### Results for crystals of three elements (volume per atom and minimum direct gap)

The table lists 9 crystals of three elements with their volume per atom and minimum direct gap. Every value comes from my LDA calculations in Quantum ESPRESSO.

| crystal | structure | volume per atom (Å³) | minimum direct gap (eV) |
|---|---|---|---|
| RbYS2 | R-3m | 25.471 | 2.67 |
| CaCd2P2 | P-3m1 | 20.924 | 0.88 |
| Li7TaS6 | R3 | 16.096 | 1.19 |
| InAsO4 | Cmcm | 12.586 | 1.92 |
| Ca3W2O9 | R-3c | 11.769 | 3.24 |
| Na3TaO8 | I-42m | 11.491 | 2.87 |
| NaScO2 | R-3m | 11.136 | 4.71 |
| NaPN2 | I-42d | 10.548 | 4.81 |
| MgSiO3 | C2/c | 10.475 | 4.91 |

Of all the crystals here, MgSiO3 has the largest minimum direct gap, 4.91 eV, and CaCd2P2 the smallest minimum direct gap, 0.88 eV. Where the volume per atom is larger, the minimum direct gap is mostly smaller.

RbYS2 and Li7TaS6 don't fit the trend. Although RbYS2 has the larger volume per atom (25.471 Å³ versus 16.096 Å³), its minimum direct gap is larger: 2.67 eV against 1.19 eV. I averaged the minimum direct gap separately: 4.13 eV for the 3 crystals that contain sodium, and 2.47 eV for the rest.